**Exercise: density of states near the Fermi level and work function for a set of films that contain carbon**

Using VASP with r2SCAN, the density of states near the Fermi level and work function were calculated for each of 9 films that contain carbon, and the table records the results. The calculations started from structures that had been relaxed with PBE.

```
crystal         crystal structure    film  DOS within 0.2 eV of the Fermi level (states/eV per atom)  work function (eV)
Ti6CN5(010)                  C2/m  13.6 Å                                                      0.380                 2.9
Zr4TiC5(100)                 C2/m   9.5 Å                                                      0.458                 3.5
TiNbAlC(11-20)              P-6m2   4.6 Å                                                      0.587                 3.7
TiTaC2(110)                P4/mmm   8.8 Å                                                      0.215                 3.8
Nb2CN(100)                   Imm2   9.0 Å                                                      0.578                 4.0
HfTiSiC(010)               Pmc2_1   9.6 Å                                                      0.451                 4.0
YCoC2(010)                   Amm2  11.3 Å                                                      0.332                 4.1
V2CN(110)                  P4/mmm  10.3 Å                                                      0.680                 4.1
HfC(001)                rock salt  11.6 Å                                                      0.127                 4.2
```

Reading down the column, we found the largest work function for HfC(001) (4.2 eV) and the smallest work function for Ti6CN5(010) (2.9 eV). Knowing the density of states near the Fermi level of a crystal in this set did not tell us much about its work function. For the 5 entries that contain titanium, the mean work function came to 3.6 eV, whereas the other entries gave 4.1 eV.